**Computed formation energy, lattice parameter a and minimum optical phonon frequency for crystals of space group P-6m2 that contain nitrogen**

The formation energy, lattice parameter a and minimum optical phonon frequency below are computed values. We got them with rVV10 in the unnamed code, for 9 crystals of space group P-6m2 that contain nitrogen.

```
crystal    formation energy (eV/atom)  a (Å)  min. optical phonon at Γ (cm⁻¹)
YPbI2N                        -0.8385   3.95                           -43.49
Al2B2SbN3                      1.9884   3.80                          -413.98
InBPN                          0.3726   3.44                          -143.22
Al2B2AsN3                      1.2486   3.31                          -447.80
Al2B2PN3                       0.9263   3.23                          -525.32
AlN                           -1.0906   3.15                          -116.82
MnBN2                         -0.0422   2.84                           -27.16
FeBN2                          0.0199   2.83                          -428.93
BN                            -1.3237   2.52                            47.02
```

The formation energy runs from -1.3237 eV/atom for BN up to 1.9884 eV/atom for Al2B2SbN3. Put the formation energy next to the minimum optical phonon frequency. Mostly, when one goes up, the other goes down. Here's an exception. The formation energy of Al2B2SbN3, 1.9884 eV/atom, is higher than the 0.9263 eV/atom of Al2B2PN3. Even so, the minimum optical phonon frequency of Al2B2SbN3 is higher: -413.98 cm⁻¹, where Al2B2PN3 has -525.32 cm⁻¹. In the series Al2B2PN3 0.9263 eV/atom, Al2B2AsN3 1.2486 eV/atom, Al2B2SbN3 1.9884 eV/atom, only one element changes, going down the group. And the formation energy climbs every step of the way. Average the formation energy over the 4 crystals that contain aluminium. You get 0.7682 eV/atom. Over the rest, -0.3624 eV/atom.

The table lists phonon frequencies. A negative number in it is really an imaginary frequency. And an imaginary frequency means the structure isn't stable in this form.